**Density and volume per atom for a set of crystals that contain selenium**

For 10 crystals that contain selenium, density and volume per atom were calculated with PET-MAD-S 1.6 using UPET 0.3.1. The results are given below. The column for mean atomic mass is computed from the formula alone.

```
crystal            density (g/cm³)  volume per atom (Å³)  mean atomic mass (u)
Be4SnSe4S (Imm2)               4.3                 19.55                  50.3
BaZnSe2 (P3m1)                 4.4                 33.84                  90.2
CdPbSe2 (R3m)                  5.9                 33.75                 119.4
VGaSb4Se10 (Cm)                5.0                 28.88                  87.3
Ga2In6Te6SeS (P1)              6.4                 27.63                 106.6
Cd2SeS (P4/mmm)                6.5                 21.57                  84.0
Ir3Te2Se4 (Cm)                10.0                 21.15                 127.5
Be3Cd4Te6Se (Cm)               5.5                 28.31                  94.4
ZnAlSbSe (R3m)                 4.6                 26.30                  73.3
Sb2Se8I (I422)                 5.2                 29.14                  91.1
```

The highest density in the table belongs to Ir3Te2Se4 (10.0 g/cm³), the lowest to Be4SnSe4S (4.3 g/cm³). Crystals with a higher density tend to have a higher mean atomic mass as well. The tendency does not hold for Cd2SeS compared with Be3Cd4Te6Se. With density values of 6.5 g/cm³ and 5.5 g/cm³, their mean atomic masses are 84.0 u and 94.4 u, so the mean atomic mass of Cd2SeS is lower. Its heavier atoms would make Be3Cd4Te6Se denser than Cd2SeS if both packed equally tightly. They do not: the volume per atom of Be3Cd4Te6Se is 28.31 Å³, that of Cd2SeS 21.57 Å³, and this is what makes Be3Cd4Te6Se the less dense crystal.